The following table gives the calculated band gap and maximum atomic spin moment of 7 crystals that contain caesium. The calculations were carried out with PBE in CP2K. The crystal structures had been relaxed beforehand with PBEsol. It should be borne in mind that the mean atomic mass is determined by the chemical formula alone and was not calculated.

| crystal | structure | band gap (eV) | mean atomic mass (u) | max. spin moment of an atom (μB) |
|---|---|---|---|---|
| CsMnCl3 | R-3m | 1.5 | 59 | 4.8 |
| CsCrCl3 | P6_3/mmc | 0.0 | 58 | 4.0 |
| CsCrF3 | C2/m | 0.9 | 48 | 4.0 |
| CsVBr3 | P6_3/mmc | 0.6 | 85 | 3.2 |
| Cs2ReCl6 | Fm-3m | 1.1 | 74 | 2.5 |
| Cs2NiO2 | I4/mmm | 1.3 | 71 | 1.1 |
| Cs4LiNiBr8 | P4/mmm | 0.0 | 88 | 0.0 |

At one end of the range lies CsMnCl3, with a maximum atomic spin moment of 4.8 μB, and at the other end lies Cs4LiNiBr8, with a maximum atomic spin moment of 0.0 μB. In general, a larger maximum atomic spin moment is accompanied by a lower mean atomic mass, although the relation is not strict. The tendency does not hold for CsVBr3 and Cs2NiO2. Here CsVBr3 has the larger maximum atomic spin moment (3.2 μB, against 1.1 μB for Cs2NiO2), but its mean atomic mass, 85 u, is higher than the 71 u found for Cs2NiO2. Averaged over the 3 crystals that contain chlorine, the maximum atomic spin moment amounts to 3.8 μB. For the rest of the table the corresponding mean is 2.1 μB.